The following table contains calculated values of the formation energy and density of states near the Fermi level for 10 crystals that contain niobium. The calculations were carried out in GPAW 26.7.0 with PBEsol. The mean atomic mass in the table is not a result of the calculations but follows from the formula.

```
crystal     structure  formation energy (eV/atom)  mean atomic mass (u)  DOS within 0.2 eV of the Fermi level (states/eV per atom)
Hf2Nb3CN4        Immm                       -1.34                  70.4                                                        0.4
Nb6CN2           P312                       -0.95                  66.4                                                        0.3
NbVS4           I-4m2                       -0.83                  45.3                                                        0.5
HfNbB2         Pmn2_1                       -0.82                  73.3                                                        0.3
TiNbAlC         P-3m1                       -0.69                  44.9                                                        0.3
Ti2TaNbSi4       Pmm2                       -0.49                  60.2                                                        0.5
TaNbMo3            Cm                       -0.13                 112.3                                                        0.5
Nb2CoCu            Pm                       -0.01                  77.1                                                        1.0
TiNb3            P2/m                        0.01                  81.6                                                        1.5
MgNb2        P6_3/mmc                        0.37                  70.0                                                        0.7
```

The highest formation energy in the table is found for MgNb2 (0.37 eV/atom), the lowest for Hf2Nb3CN4 (-1.34 eV/atom). A higher formation energy tends to go with a higher density of states near the Fermi level in this table. This does not hold for HfNbB2 and Hf2Nb3CN4. The formation energy of HfNbB2 is higher (-0.82 eV/atom against -1.34 eV/atom), but its density of states near the Fermi level is lower (0.3 states/eV per atom against 0.4 states/eV per atom). A mean formation energy of -0.99 eV/atom is found for the 3 crystals that contain carbon, compared with -0.27 eV/atom for the rest.